Calculated minimum direct gap, electron affinity and ionisation energy of films that contain gallium

This table collects the minimum direct gap, electron affinity and ionisation energy of 9 films that contain gallium. The values come from RPBE calculations carried out in GPAW. All structures had been relaxed with PBEsol before these calculations.

| crystal | crystal structure | film | minimum direct gap (eV) | electron affinity (eV) | ionisation energy (eV) |
|---|---|---|---|---|---|
| Al5Ga3B2N10(11-20) | – | 8 Å, B at the surface | 2.27 | 2.892 | 5.2 |
| AlGa2Sb2P(11-20) | P3m1 | 4.2 Å | 1.61 | 3.615 | 5.1 |
| GaN(10-10) | wurtzite | 5.5 Å | 2.12 | 3.565 | 5.6 |
| Al2Ga4SbAsP4(11-20) | – | 8 Å, As at the surface | 1.30 | 4.059 | 5.1 |
| Al5Ga3In2N10(11-20) | – | 8 Å, In at the surface | 1.49 | 3.629 | 5.1 |
| Ga2O3(100) | C2/m | 11.9 Å | 2.25 | 4.778 | 7.0 |
| Sc2Al5Ga3N10(11-20) | – | 8 Å, Sc at the surface | 2.32 | 1.936 | 4.2 |
| GaIn2P3(100) | Imm2 | 8.1 Å | 1.51 | 3.809 | 5.2 |
| GaAlN2(11-20) | P3m1 | 7.9 Å | 2.26 | 3.299 | 5.6 |

At the two ends of the range in minimum direct gap stand Sc2Al5Ga3N10(11-20), with 2.32 eV, and Al2Ga4SbAsP4(11-20), with 1.30 eV. A larger minimum direct gap generally goes with a smaller electron affinity. Compare Ga2O3(100) and Al5Ga3In2N10(11-20). The minimum direct gap is larger for Ga2O3(100) (2.25 eV) than for Al5Ga3In2N10(11-20) (1.49 eV), while the electron affinity is larger for Ga2O3(100) (4.778 eV) than for Al5Ga3In2N10(11-20) (3.629 eV). The 3 crystals that contain phosphorus have a mean minimum direct gap of 1.47 eV, against 2.12 eV for the others. The minimum direct gap hardly separates Ga2O3(100) (2.25 eV) from GaAlN2(11-20) (2.26 eV). Their electron affinities, 4.778 eV and 3.299 eV, differ distinctly.